Using MACE, the Poisson's ratio, Young's modulus and longitudinal speed of sound were calculated at the MACE-MPA-0 level for 7 crystals of space group Pnma, and the values are summarised in the following table.

| crystal | Poisson's ratio | Young's modulus (GPa) | longitudinal speed of sound (km/s) |
|---|---|---|---|
| SrZrO3 | 0.2675 | 206.72 | 7.00 |
| Y2ZrO5 | 0.2962 | 140.81 | 6.19 |
| Sc2O3 | 0.3019 | 163.16 | 7.17 |
| PdSi | 0.3166 | 159.29 | 5.45 |
| BaGaBO4 | 0.3169 | 107.50 | 5.46 |
| MgRuO3 | 0.3558 | 155.39 | 6.78 |
| MgAgP | 0.3915 | 50.16 | 4.46 |

A higher Young's modulus is, on the whole, accompanied by a higher longitudinal speed of sound. This tendency is not without exceptions. PdSi has a higher Young's modulus than Y2ZrO5 (159.29 GPa against 140.81 GPa), yet its longitudinal speed of sound is lower (5.45 km/s against 6.19 km/s). Of the crystals considered, SrZrO3 has the highest Young's modulus, at 206.72 GPa, whereas MgAgP, at 50.16 GPa, has the lowest.